## Computed maximum gap near the Fermi level and distance to the site's neighbours of selected point defects in crystals that contain oxygen

VASP 6.6.1 calculations at the r2SCAN level gave the maximum gap near the Fermi level and distance to the site's neighbours of 7 point defects in crystals that contain oxygen shown in the table.

| crystal | crystal structure | defect | max. gap near the Fermi level (eV) | mean distance to neighbours (Å) |
|---|---|---|---|---|
| Ta2O5 | C2/m | 25% Sn | 2.499 | 1.996 |
| SrTa2O6 | P4/mmm | Nb-doped, cell of 36 atoms | 2.456 | 1.990 |
| ZrO2 | P4_2/nmc | 12.5% P | 1.757 | 2.680 |
| Na2SO4 | Fddd | Pt-doped, cell of 28 atoms | 1.690 | 2.537 |
| CaO | rock salt | 3.7% Ge | 1.446 | 2.658 |
| MgZnO2 | P-6m2 | 12.5% N | 0.741 | 2.060 |
| WO3 | ReO3 type | 4.17% N | 0.359 | 1.928 |

Comparing the maximum gap near the Fermi level with the distance to the site's neighbours for these crystals gives no clear relation. With 2.680 Å, ZrO2 with 12.5% P has the largest distance to the site's neighbours in the table, while WO3 with 4.17% N has the smallest, 1.928 Å.